The table lists the formation energy and volume per atom of 9 crystals that contain iron, all calculated with PBE in VASP 6.6.1.

| crystal | structure | formation energy (eV/atom) | volume per atom (Å³) |
|---|---|---|---|
| FePtSi | Fdd2 | -0.179 | 14.6 |
| Ca2FeSi3 | P6/mmm | 0.497 | 26.0 |
| Cd3Fe2As3P7 | R3m | 0.052 | 21.1 |
| Li10Pr2Fe | Fmmm | 0.176 | 21.1 |
| Ta3FeB8 | P6/mmm | -0.528 | 8.7 |
| Sm4CdFe | F-43m | -0.101 | 26.7 |
| Nd2Mn3FeGe4 | P-4m2 | -0.460 | 17.5 |
| Sm2AlFe | Pbcm | -0.102 | 22.7 |
| Hf6V8Fe8Si7 | Fm-3m | -0.397 | 14.2 |

The formation energy and the volume per atom tend to move together. Where the formation energy is higher, the volume per atom is mostly larger too. Li10Pr2Fe and Sm4CdFe go against this tendency. Li10Pr2Fe has the higher formation energy (0.176 eV/atom against -0.101 eV/atom), yet its volume per atom, 21.1 Å³, is smaller than that of Sm4CdFe, 26.7 Å³. At the top of the formation energy range stands Ca2FeSi3 with 0.497 eV/atom. At the bottom stands Ta3FeB8 with -0.528 eV/atom.

A calculation of this kind does not establish that a crystal can be made. Several of the crystals listed exist only on paper.